**Table of ionisation energy, electron affinity and minimum direct gap for films that contain calcium**

The table lists the ionisation energy, electron affinity and minimum direct gap of 7 films that contain calcium, calculated with PBEsol in VASP. Structural relaxation had been carried out beforehand with PBE.

| crystal | crystal structure | film | ionisation energy (eV) | electron affinity (eV) | minimum direct gap (eV) |
|---|---|---|---|---|---|
| CaCuP(11-20) | P6_3/mmc | 8.1 Å | 3.73 | 3.004 | 0.7 |
| CaTiTeO2(11-20) | P3m1 | 7.3 Å | 4.19 | 3.379 | 1.0 |
| CaAl2SiPb(11-20) | P3m1 | 4.3 Å | 4.31 | 3.570 | 0.8 |
| SrCaH4(100) | Pmn2_1 | 9.3 Å | 4.33 | 1.276 | 3.2 |
| CaHF(110) | half-Heusler | 5.8 Å | 4.62 | 0.871 | 4.2 |
| CaMgF4(010) | Cmmm | 3.6 Å | 6.79 | 2.934 | 3.9 |
| CaMoO4(001) | I4_1/a | 8.7 Å | 7.54 | 4.241 | 3.3 |

The extremes of minimum direct gap are CaHF(110) with 4.2 eV and CaCuP(11-20) with 0.7 eV. The ionisation energy and the minimum direct gap tend to rise together.

Compare CaMoO4(001) with CaHF(110): the ionisation energy is 7.54 eV and 4.62 eV respectively, so CaMoO4(001) has the higher ionisation energy, yet its minimum direct gap is smaller (3.3 eV against 4.2 eV). A similar ionisation energy need not mean a similar minimum direct gap: CaAl2SiPb(11-20) and SrCaH4(100) have ionisation energies of 4.31 eV and 4.33 eV but minimum direct gaps of 0.8 eV and 3.2 eV.